For 9 crystals of space group P6/mmm that contain silver, we report the elastic constant C33, elastic constant C44 and elastic constant C12 as obtained from calculations with PET-OMat-S, run in UPET. The mean atomic mass is included for reference and comes from the formula, not from the calculations.

```
crystal   mean atomic mass (u)  C33 (GPa)  C44 (GPa)  C12 (GPa)
ZrAg3B2                     73      212.6       90.9        117
YAl3Ag2                     64      157.8       45.0         66
TmCo3Ag2                    94      225.8       42.7         92
LuCo3Ag2                    95      229.6       42.4         94
EuCo3Ag2                    91      189.2       40.8         74
CaAg3Pt2                   126      201.9       39.6         72
CeCo3Ag2                    89      211.9       37.6         97
LaAg2                      118       41.6       16.4         62
Li2Ag                       41       88.6        9.1         24
```

Among the crystals listed, the highest elastic constant C33 belongs to LuCo3Ag2 (229.6 GPa) and the lowest elastic constant C33 to LaAg2 (41.6 GPa). In general, the elastic constant C12 follows the elastic constant C33: where the elastic constant C33 is higher, the elastic constant C12 is usually higher too. An example that runs the other way is TmCo3Ag2, whose elastic constant C33 of 225.8 GPa is higher than the 211.9 GPa of CeCo3Ag2, while its elastic constant C12, 92 GPa, is lower than the 97 GPa found for CeCo3Ag2. Splitting the table into the 4 crystals that contain cobalt and all others gives mean elastic constants C33 of 214.1 GPa and 140.5 GPa, respectively.